The band gaps of 12 crystals that contain oxygen were calculated with HSE06@PBE in GPAW, and the results are collected in the following table. We start from structures that had already been relaxed with PBEsol. Unlike the other columns, the mean atomic mass needs no calculation of this kind, since it follows from the formula.

| crystal | mean atomic mass (u) | band gap (eV) |
|---|---|---|
| Na2TeH2O (Pm) | 31.93 | 2.330 |
| ZnCdSi2O6 (Cm) | 33.00 | 3.159 |
| LiNbAgBiO6 (R3) | 51.27 | 1.239 |
| Li4TeSeO8 (Amm2) | 25.88 | 4.377 |
| KNbO3 (C2/m) | 36.00 | 5.577 |
| SrTaSbO6 (F-43m) | 54.04 | 4.897 |
| Sr2ZrSnO6 (I4/m) | 48.12 | 6.043 |
| SiO2 (P2_12_12_1) | 20.03 | 7.410 |
| BaSrZrHfO6 (P4mm) | 59.07 | 5.265 |
| Li3TaNb2O9 (Cm) | 35.44 | 4.590 |
| La2TeO6 (R-3) | 55.71 | 5.598 |
| LuGa2InO6 (R3) | 52.52 | 4.324 |

If we compare the mean atomic mass with the band gap, no clear pattern emerges from these crystals. Of all the crystals in the table, SiO2 has the largest band gap, 7.410 eV, and LiNbAgBiO6 the smallest, 1.239 eV.